# Point defects in crystals that contain copper: calculated maximum gap near the Fermi level and substitution energy

The following data cover 16 point defects in crystals that contain copper. For each crystal they give the maximum gap near the Fermi level and substitution energy, calculated with r2SCAN in VASP.

| crystal | crystal structure | defect | max. gap near the Fermi level (eV) | substitution energy (eV) |
|---|---|---|---|---|
| MgCu2SiS4 | Pmn2_1 | Ga-doped, cell of 32 atoms | 2.24 | 0.35 |
| Cu2SiS3 | Cc | B-doped, cell of 36 atoms | 1.79 | 0.86 |
| LaCuSO | P4/nmm | As-doped, cell of 32 atoms | 1.76 | 1.66 |
| CuI | zinc blende | S-doped, cell of 32 atoms | 1.72 | −0.08 |
| InCuSiSe4 | I-4 | Al-doped, cell of 35 atoms | 1.48 | −0.57 |
| BaCu2O2 | I4_1/amd | Co-doped, cell of 30 atoms | 1.04 | 0.27 |
| CuSbS2 | Pnma | Ga-doped, cell of 32 atoms | 0.94 | −0.63 |
| Li2Cu2TeSe | P4mm | Bi-doped, cell of 24 atoms | 0.60 | 1.46 |
| ZnCu2GeS4 | I-42m | In-doped, cell of 40 atoms | 0.51 | 1.52 |
| GaCuSe2 | I-42d | Au-doped, cell of 40 atoms | 0.47 | 0.85 |
| Cu2HgSiS4 | Pmn2_1 | In-doped, cell of 32 atoms | 0.46 | −0.03 |
| CdCu2GeSe4 | I-42m | Al-doped, cell of 32 atoms | 0.35 | −1.60 |
| Cu2ZnSnS4 | I-42m | Cd-doped, cell of 32 atoms | 0.34 | 0.47 |
| InCuSe2 | I-42d | Hf-doped, cell of 32 atoms | 0.26 | −0.32 |
| CuAgHgSiSe4 | I-4 | Cd-doped, cell of 32 atoms | 0.24 | −0.97 |
| MgCuP | Pnma | Cd-doped, cell of 24 atoms | 0.23 | 2.04 |

Within this table, the maximum gap near the Fermi level and the substitution energy show no evident correlation. At 2.04 eV, the substitution energy of Cd-doped MgCuP is the highest in the set. At −1.60 eV, that of Al-doped CdCu2GeSe4 is the lowest.

Only neutral defects are treated. The reference for the exchanged atoms is the pure elements.